Mean nearest-neighbour distances: results for crystals that contain cobalt

Calculations with r2SCAN in VASP gave mean nearest-neighbour distances for 13 crystals that contain cobalt, as tabulated below. The mean atomic mass is not a calculated result. It follows from the formula. Some of these crystals exist only on paper. Calculations of this kind cannot show whether all of them can be made.

```
crystal             mean nearest-neighbour distance (Å)  mean atomic mass (u)
Na2Co4CuAgO8 (P-1)                                 2.01                    36
Al3Co2Rh (P-3m1)                                   2.46                    50
Co3Ni4Cu3 (P3m1)                                   2.46                    60
LaCo2B2 (I4/mmm)                                   2.19                    56
Al4CoNi3 (Pmmm)                                    2.46                    43
CoW2Si3Ge3 (I4mm)                                  2.50                    81
Nb2Co3Mo (R-3m)                                    2.55                    76
Nb4CoSi (P4/mcc)                                   2.56                    76
Ti2CoO4 (spinel)                                   1.98                    31
AlCo (CsCl type)                                   2.44                    43
CoIrSi2 (Pmn2_1)                                   2.31                    77
CoSn2 (I4/mcm)                                     2.72                    99
Al4Co2CuPt (P1)                                    2.41                    61
```

Values of mean nearest-neighbour distance range from 1.98 Å for Ti2CoO4 to 2.72 Å for CoSn2. Mean atomic mass and mean nearest-neighbour distance tend to rise together: where mean atomic mass is higher, mean nearest-neighbour distance is usually larger.

CoIrSi2 and Al3Co2Rh run against this tendency. CoIrSi2 has the higher mean atomic mass, 77 u against 50 u, yet its mean nearest-neighbour distance is smaller: 2.31 Å against 2.46 Å. Al4Co2CuPt and Al4CoNi3 also break the tendency. Al4Co2CuPt has the higher mean atomic mass of the two, 61 u against 43 u, but its mean nearest-neighbour distance of 2.41 Å is smaller than the 2.46 Å of Al4CoNi3.